The following 11 films that contain gallium were calculated with PBE in SIESTA. The table gives their mean nearest-neighbour distance and minimum direct gap.

| crystal | crystal structure | film | mean nearest-neighbour distance (Å) | minimum direct gap (eV) |
|---|---|---|---|---|
| Ga4SbAsP2(11-20) | – | 8 Å, As at the surface | 2.439 | 1.175 |
| GaN(10-10) | wurtzite | 5.5 Å | 1.874 | 1.971 |
| AlGaAsN(11-20) | P3m1 | 3.6 Å | 1.989 | 2.227 |
| GaSb(110) | zinc blende | 13.2 Å | 2.697 | 0.551 |
| GaInAsN(11-20) | P3m1 | 3.8 Å | 2.075 | 1.882 |
| Li2AlGaO4(010) | C2/m | 4.3 Å | 1.902 | 1.865 |
| GaCuSe2(110) | I-42d | 4.0 Å | 2.400 | 1.921 |
| Ga2Te5(100) | I4/m | 11.8 Å | 2.717 | 0.993 |
| Ga2AsN(11-20) | P3m1 | 3.6 Å | 2.019 | 2.047 |
| Ga3Sb2P(110) | – | 13 Å, P at the surface | 2.569 | 0.315 |
| Ga2SbP(11-20) | P3m1 | 8.3 Å | 2.456 | 1.256 |

- The largest and smallest values of minimum direct gap are found for AlGaAsN(11-20) (2.227 eV) and Ga3Sb2P(110) (0.315 eV) respectively.
- Ranked by minimum direct gap, the crystals largely fall in the reverse order in mean nearest-neighbour distance, but the match is not exact.
- The tendency does not hold for AlGaAsN(11-20) and GaN(10-10). Although AlGaAsN(11-20) has a larger minimum direct gap (2.227 eV against 1.971 eV), its mean nearest-neighbour distance is larger (1.989 Å against 1.874 Å).
- The 4 crystals that contain antimony have a mean minimum direct gap of 0.824 eV, against 1.844 eV for the others.